This section collects elastic constant C11, Debye temperature and minimum optical phonon frequency for 11 crystals of space group P4mm. All values are my own PET-MAD-S 1.6 results from UPET 0.3.1.

<table>
<tr><th>crystal</th><th>C11 (GPa)</th><th>elastic Debye temperature (K)</th><th>min. optical phonon at Γ (cm⁻¹)</th></tr>
<tr><td>K2Ag2TeSe</td><td>53.7</td><td>183.1</td><td>38</td></tr>
<tr><td>Na2Ag2TeSe</td><td>63.7</td><td>189.7</td><td>50</td></tr>
<tr><td>Ca4InBi</td><td>37.1</td><td>210.2</td><td>60</td></tr>
<tr><td>K2Na2PBr</td><td>39.9</td><td>213.7</td><td>54</td></tr>
<tr><td>Sc2CuAg</td><td>102.4</td><td>302.8</td><td>117</td></tr>
<tr><td>TiTaGe2</td><td>198.8</td><td>318.3</td><td>113</td></tr>
<tr><td>Nb2Ge2BiSb</td><td>176.2</td><td>355.3</td><td>96</td></tr>
<tr><td>TiMoGe2</td><td>250.9</td><td>442.4</td><td>131</td></tr>
<tr><td>Ti3Nb2Al11</td><td>166.0</td><td>536.6</td><td>88</td></tr>
<tr><td>MoTeO6</td><td>354.8</td><td>666.4</td><td>−131</td></tr>
<tr><td>Nb2Mo2Si7Ge</td><td>320.1</td><td>679.6</td><td>105</td></tr>
</table>

Nb2Mo2Si7Ge has the highest Debye temperature in the table, at 679.6 K, and K2Ag2TeSe the lowest, at 183.1 K. Where the elastic constant C11 is higher, the Debye temperature tends to be higher too.

The tendency does not hold for K2Ag2TeSe and Ca4InBi. Although K2Ag2TeSe has the higher elastic constant C11, 53.7 GPa compared with 37.1 GPa, its Debye temperature of 183.1 K is lower than the 210.2 K of Ca4InBi. Taking only the 3 crystals that contain molybdenum, the mean Debye temperature is 596.1 K, compared with 288.7 K for all other entries.

The phonon table uses negative numbers for imaginary frequencies. I read any such value as a sign that this form of the structure is not stable.